Below are the calculated elastic constant C33, band gap and longitudinal speed of sound of 6 crystals of space group R-3m that contain aluminium. All values were obtained with HSE06 in the unnamed code.

```
crystal    C33 (GPa)  band gap (eV)  longitudinal speed of sound (km/s)
Al4GaN5       689.85           4.76                                10.8
AlGaCu2O4     541.85           2.86                                 6.9
AlGaAu2O4     499.94           1.38                                 5.3
Ta2Al3Co      374.82           0.00                                 5.9
Hf2AlN        261.76           0.00                                 5.3
HfZn3Al3      150.15           0.00                                 5.1
```

The mean band gap is 3.00 eV among the 3 crystals that contain gallium and 0.00 eV among the others. The elastic constant C33 and the band gap generally rise together across the table.